**Density and mean nearest-neighbour distance computed for crystals that contain germanium**

We collect here the density and mean nearest-neighbour distance of 8 crystals that contain germanium. Each value was computed with rigid-ion Morse using LAMMPS.

| crystal | structure | density (g/cm³) | mean nearest-neighbour distance (Å) |
|---|---|---|---|
| BaCaGe2O6 | P4/mmm | 6.167 | 2.05 |
| ZrGeO4 | Pmma | 5.081 | 1.93 |
| Mg2GeSnO6 | Cm | 4.685 | 1.87 |
| Ba4Si3GeO12 | P1 | 4.449 | 1.81 |
| Mg4SiGe2SnO12 | P1 | 4.299 | 1.81 |
| TiGeSn2O8 | R3m | 2.654 | 1.78 |
| TiGe4SnO12 | C2 | 4.496 | 1.74 |
| Si2GeSnO8 | P3 | 2.715 | 1.67 |

- BaCaGe2O6 shows the largest mean nearest-neighbour distance in the table, with 2.05 Å. Si2GeSnO8 lies at the other end, with 1.67 Å.
- In most cases, a higher density goes with a larger mean nearest-neighbour distance.
- One exception concerns TiGe4SnO12 and Mg4SiGe2SnO12. Of the two, TiGe4SnO12 has the higher density, at 4.496 g/cm³ compared with 4.299 g/cm³. Its mean nearest-neighbour distance of 1.74 Å is nevertheless smaller than the 1.81 Å found for Mg4SiGe2SnO12.